# Films with (001) faces: minimum direct gap and ionisation energy

In this exercise we work with 11 films with (001) faces, whose minimum direct gap and ionisation energy were computed at the PBE0@PBE level in GPAW 26.7.0. The crystal structures used here had previously been relaxed with PBEsol.

| crystal | crystal structure | film | minimum direct gap (eV) | ionisation energy (eV) |
|---|---|---|---|---|
| HfSO(001) | P2_13 | 11.3 Å | 4.0 | 6.08 |
| MgTa2O6(001) | P4_2/mnm | 4.6 Å | 4.4 | 9.00 |
| AgCl(001) | – | 11 Å, Ag at the surface | 4.6 | 6.97 |
| TaNO(001) | P2_1/c | 10.2 Å | 3.8 | 8.03 |
| AlN(001) | rock salt | 6.1 Å | 5.0 | 6.08 |
| YNbO4(001) | P2_1 | 15.8 Å | 4.7 | 5.12 |
| SnF2(001) | P4_12_12 | 6.1 Å | 5.0 | 6.74 |
| GeO2(001) | P4_12_12 | 7.2 Å | 4.8 | 9.88 |
| SiGeO4(001) | P2_1/c | 7.0 Å | 5.6 | 8.91 |
| RbCl(001) | rock salt | 16.3 Å | 6.8 | 7.46 |
| ZrO2(001) | Pnma | 6.5 Å | 6.5 | 8.22 |

The ionisation energy ranges from 5.12 eV for YNbO4(001) up to 9.88 eV for GeO2(001). If the crystals are sorted by minimum direct gap, the ionisation energy column does not follow in any clear way.